Mean nearest-neighbour distance, effective electron mass and band gap for a set of crystals of three elements

The table below lists the mean nearest-neighbour distance, effective electron mass and band gap of 9 crystals of three elements. I calculate all values with PBEsol+U in VASP 6.6.1.

| crystal | structure | mean nearest-neighbour distance (Å) | electron mass (mₑ) | band gap (eV) |
|---|---|---|---|---|
| SiCO4 | F-43m | 1.4053 | 0.6 | 5.85 |
| ZnSiO3 | Imm2 | 1.8152 | 0.3 | 3.28 |
| Mg3Zn2O5 | I4/mmm | 2.0877 | 0.3 | 2.84 |
| In6WO12 | R-3 | 2.0249 | 0.2 | 2.01 |
| Ti3GeO8 | P2/m | 1.9432 | 0.8 | 1.93 |
| HgSO4 | F-43m | 1.5894 | 0.4 | 1.74 |
| In6TeO12 | R-3 | 2.0329 | 0.2 | 1.16 |
| Mg3Sn2O5 | I4/mmm | 2.1002 | 0.3 | 0.99 |
| Mg3Cd2O5 | I4/mmm | 2.1605 | 0.2 | 0.81 |

- Of all the crystals here, SiCO4 comes out with the largest band gap (5.85 eV), while Mg3Cd2O5 has the smallest (0.81 eV).
- I see a tendency for the mean nearest-neighbour distance to be smaller in crystals whose band gap is larger.
- Mg3Zn2O5 and HgSO4 go against this: Mg3Zn2O5 has the larger band gap (2.84 eV against 1.74 eV), yet its mean nearest-neighbour distance is larger, 2.0877 Å against 1.5894 Å.